**Densities of states near the Fermi level for a set of crystals that contain vanadium**

For 11 crystals that contain vanadium, the table gives the densities of states near the Fermi level as calculated with WC. The calculations were run in Quantum ESPRESSO. The crystal structures were relaxed beforehand with a different method, PBEsol. The mean atomic mass in the table is not a result of the calculations. It follows directly from the formula.

| crystal | structure | mean atomic mass (u) | DOS within 0.2 eV of the Fermi level (states/eV per atom) |
|---|---|---|---|
| YVO3 | Imma | 37.57 | 0.529 |
| VW3CN3 | P3m1 | 82.06 | 0.432 |
| Rb2KVF6 | Fm-3m | 37.50 | 0.755 |
| Ta3VN2 | P3m1 | 103.63 | 0.445 |
| ZrTiVN | P-6m2 | 51.01 | 1.142 |
| TaVS5 | I4mm | 56.03 | 0.579 |
| V3Al2MoN2 | P3m1 | 41.34 | 0.702 |
| VW2Si6 | Immm | 65.24 | 0.303 |
| Ca3VAs2C | P-6m2 | 47.58 | 0.573 |
| KVCuN2 | P-4m2 | 36.32 | 0.384 |
| V2RuBiO6 | R3 | 50.79 | 0.900 |

Knowing the mean atomic mass of one of these crystals doesn't tell you much about its density of states near the Fermi level. The lowest density of states near the Fermi level belongs to VW2Si6, at 0.303 states/eV per atom. The highest belongs to ZrTiVN, at 1.142 states/eV per atom.